Volume per atom, entropy at 298 K and elastic constant C11 for crystals that contain thallium

We calculated the volume per atom, entropy at 298 K and elastic constant C11 of 7 crystals that contain thallium with PBEsol, using Quantum ESPRESSO. The values are collected below.

| crystal | volume per atom (Å³) | entropy at 298 K (J/(K·mol of atoms)) | C11 (GPa) |
|---|---|---|---|
| YTlSe2 (R-3m) | 27.73 | 45.0 | 79 |
| LiTl (CsCl type) | 19.88 | 41.2 | 48 |
| MgTl (CsCl type) | 23.75 | 48.7 | 43 |
| LaTl (CsCl type) | 30.15 | 55.5 | 62 |
| YTlS2 (R-3m) | 25.00 | 38.7 | 93 |
| TlHg (CsCl type) | 26.26 | 67.2 | 38 |
| TlI (rock salt) | 40.54 | 63.5 | 48 |

Of all entries, TlHg reaches the highest entropy at 298 K with 67.2 J/(K·mol of atoms), while YTlS2 stays at 38.7 J/(K·mol of atoms), the lowest value listed. Crystals with a higher entropy at 298 K mostly have a lower elastic constant C11. LaTl and LiTl break the pattern. LaTl has the higher entropy at 298 K, 55.5 J/(K·mol of atoms) to 41.2 J/(K·mol of atoms), but its elastic constant C11 is higher, 62 GPa to 48 GPa.